## Computed defect formation energy, outward shift of the neighbours and maximum shift of a host atom of point defects in crystals that contain mercury

Here are the defect formation energy, outward shift of the neighbours and maximum shift of a host atom for 10 point defects in crystals that contain mercury. All values were calculated with MACE-MPA-0, using MACE.

```
crystal	crystal structure	defect	defect formation energy (eV)	mean outward shift of neighbours (Å)	max. shift of a host atom (Å)
Zn3Hg2S5	R3m	Hg-on-S antisite (site 2 of 5), cell of 30 atoms	3.0	0.452	0.50
ZnHgO2	P3m1	O vacancy (1-fold site), cell of 35 atoms	0.5	0.358	0.43
MnHg	CsCl type	Hg-on-Mn antisite, cell of 32 atoms	-0.3	0.111	0.11
Cd5HgSe4S2	P3m1	S vacancy (next to 4 Cd), cell of 35 atoms	2.5	0.017	0.81
Cu2HgSnSe4	I-42m	Se-on-Sn antisite, cell of 32 atoms	2.0	0.014	0.15
ZnCd2Hg3Te6	P3m1	Cd-on-Hg antisite (site 2 of 3), cell of 36 atoms	-0.6	-0.008	0.01
FeHgPt2	P4/mmm	Pt vacancy, cell of 31 atoms	1.3	-0.037	0.08
Na4HgP2	R-3m	Na vacancy (10-fold site), cell of 27 atoms	1.2	-0.103	0.40
Cd4HgTe4Se	Imm2	Cd vacancy (next to 1 Se and 3 Te), cell of 29 atoms	1.5	-0.183	0.51
Mg2Hg3Te4S	Cm	S-on-Te antisite (site 2 of 4), cell of 30 atoms	-0.1	-0.213	0.35
```

- As a rule, a larger maximum shift of a host atom goes with a higher defect formation energy in this table, with some exceptions.
- The O vacancy in ZnHgO2 and the Se-on-Sn antisite in Cu2HgSnSe4 go against this. The maximum shift of a host atom of the O vacancy in ZnHgO2 is larger (0.43 Å against 0.15 Å), but its defect formation energy is lower than that of the Se-on-Sn antisite in Cu2HgSnSe4 (0.5 eV against 2.0 eV).
- A further case is the S-on-Te antisite in Mg2Hg3Te4S compared with the Pt vacancy in FeHgPt2. Their maximum shift of a host atom values are 0.35 Å and 0.08 Å, so the larger maximum shift of a host atom belongs to the S-on-Te antisite in Mg2Hg3Te4S, while their defect formation energy values are −0.1 eV and 1.3 eV, which means the defect formation energy of the S-on-Te antisite in Mg2Hg3Te4S is lower.
- The Hg-on-S antisite in Zn3Hg2S5 has the highest defect formation energy in the table, 3.0 eV, and the Cd-on-Hg antisite in ZnCd2Hg3Te6 the lowest, −0.6 eV.
- On average, the defect formation energy is 2.0 eV for the 3 crystals that contain selenium and 0.7 eV for the remaining ones.

The energies refer to neutral defects, with the pure elements as the source and sink for atoms.